The table below lists the formation energy and density of 9 crystals of three elements, calculated with PET-MAD-S 1.6 in UPET 0.3.1.

| crystal | formation energy (eV/atom) | density (g/cm³) |
|---|---|---|
| Nb3MoN4 (Pm-3m) | -0.88 | 8.4 |
| PtSnSe4 (Imma) | -0.43 | 6.8 |
| InCuTe2 (R3m) | -0.33 | 6.0 |
| In2SbAs (Cm) | -0.29 | 5.6 |
| In5As4P (R3m) | -0.38 | 5.4 |
| Zn4Se3S (Cm) | -0.90 | 5.0 |
| Na2Hf3Cl8 (R3m) | -1.74 | 4.8 |
| Ca2PI (R-3m) | -1.70 | 3.3 |
| K2Na3F5 (I4/mmm) | -2.91 | 2.6 |

The formation energy ranges from -2.91 eV/atom for K2Na3F5 to -0.29 eV/atom for In2SbAs. Crystals with a higher formation energy tend to have a higher density as well, although the trend is not strict.

Compare In2SbAs with Nb3MoN4. The formation energy is -0.29 eV/atom for In2SbAs and -0.88 eV/atom for Nb3MoN4, so it is higher for In2SbAs, yet the density of In2SbAs, 5.6 g/cm³, is lower than the 8.4 g/cm³ of Nb3MoN4. A mean formation energy of -0.33 eV/atom is found for the 3 crystals that contain indium, compared with -1.43 eV/atom for the remainder.